Computed electron affinity, minimum direct gap and ionisation energy for films with (100) faces

The table below lists the electron affinity, minimum direct gap and ionisation energy of 8 films with (100) faces, which I calculated with PBE+D4 in VASP 6.6.1. Before these calculations, I relaxed all structures with PBEsol.

```
crystal             crystal structure                     film  electron affinity (eV)  minimum direct gap (eV)  ionisation energy (eV)
Al2O3(100)                       C2/m                   11.5 Å                   2.490                     4.56                   6.916
Ga2PN(100)                     Pmn2_1                    5.2 Å                   4.025                     1.61                   5.580
BaAl2Te4(100)                    I422                    8.5 Å                   3.391                     2.07                   5.461
Mg5Zn10Te9Se6(100)                  –  11 Å, Se at the surface                   3.807                     1.61                   5.419
BaHCl(100)                     P4/nmm                    4.3 Å                   1.495                     3.99                   5.356
MgZn2Te3(100)                       –  11 Å, Te at the surface                   3.328                     2.01                   5.334
Ga3Sb2As(100)                   I-4m2                    8.4 Å                   4.077                     0.45                   4.522
CsLaCdN2(100)                  Cmc2_1                    7.4 Å                   2.184                     0.31                   2.481
```

Al2O3(100) has the largest minimum direct gap in the table, at 4.56 eV, while the smallest minimum direct gap, 0.31 eV, belongs to CsLaCdN2(100). Looking at the ionisation energies and minimum direct gaps together, a higher ionisation energy is mostly accompanied by a larger minimum direct gap.

This does not hold for Ga2PN(100) and BaHCl(100). Although the ionisation energy of Ga2PN(100) is higher (5.580 eV compared with 5.356 eV), its minimum direct gap of 1.61 eV is smaller than the 3.99 eV of BaHCl(100). For BaAl2Te4(100) and BaHCl(100) I obtain nearly equal ionisation energies (5.461 eV and 5.356 eV) but distinctly different minimum direct gaps, namely 2.07 eV and 3.99 eV.